# Comparing crystals that contain oxygen by band gaps

The following table holds results for 13 crystals that contain oxygen, namely their band gaps. These were computed with optB88-vdW in VASP. Before these calculations, the structures had been relaxed with a different method, PBEsol. No calculation is involved in the mean atomic mass, which is obtained from the formula.

| crystal | structure | mean atomic mass (u) | band gap (eV) |
|---|---|---|---|
| InBiTeO | P4/nmm | 116.85 | 0.00 |
| SnPbSeO2 | I4mm | 87.38 | 0.00 |
| Ba2LaNbO6 | Fm-3m | 60.25 | 3.13 |
| Ba2ZrTiO6 | P4/mmm | 50.97 | 1.85 |
| ZrCdO3 | R3c | 50.33 | 2.70 |
| Sr2RuSnO6 | I4/m | 49.10 | 0.00 |
| BaNiO3 | P6_3mc | 48.80 | 1.17 |
| Sr2ZrSnO6 | I4/m | 48.12 | 4.23 |
| ScInO3 | P6_3/mmc | 41.55 | 2.13 |
| YNbO4 | I-4m2 | 40.97 | 1.97 |
| ZnO | rock salt | 40.69 | 1.05 |
| GeO2 | P3_121 | 34.88 | 3.41 |
| LiNbCrO4 | P4_322 | 30.83 | 0.00 |

The values in the table do not show any clear tendency linking the mean atomic mass with the band gap. Among the crystals, 3 contain zirconium. Their mean band gap is 2.93 eV, compared with 1.29 eV for the remaining ones. Compare BaNiO3 and Sr2ZrSnO6: the mean atomic mass is nearly equal (48.80 u and 48.12 u), yet the band gap differs clearly (1.17 eV and 4.23 eV).